## Computed elastic constant C44, elastic constant C13 and density for crystals of space group P-6m2 that contain nitrogen

Below are calculated values for 8 crystals of space group P-6m2 that contain nitrogen. The table gives the elastic constant C44, elastic constant C13 and density, computed with PET-MAD-S 1.6 in UPET 0.3.1.

| crystal | C44 (GPa) | C13 (GPa) | density (g/cm³) |
|---|---|---|---|
| Na6PN | 6.3 | 4.82 | 1.9 |
| ScCu2IN2 | 26.6 | 69.87 | 6.3 |
| Nb3VC2N2 | 85.9 | 81.60 | 6.4 |
| La2VMoN4 | 96.4 | 123.59 | 8.0 |
| HfNb3N4 | 169.5 | 82.98 | 9.8 |
| WMo3N4 | 174.7 | 153.98 | 10.9 |
| VWN2 | 158.7 | 149.36 | 11.6 |
| W4MoN5 | 83.8 | 234.07 | 14.8 |

As a tendency, the density is higher in crystals whose elastic constant C13 is higher. An exception to the trend: La2VMoN4 has a higher elastic constant C13 than HfNb3N4 (123.59 GPa against 82.98 GPa), but a lower density (8.0 g/cm³ against 9.8 g/cm³). Of the crystals in the table, 3 contain tungsten. They average 12.4 g/cm³ in density. The remaining crystals average 6.5 g/cm³. W4MoN5 has the highest density in the table, 14.8 g/cm³. Na6PN has the lowest, 1.9 g/cm³.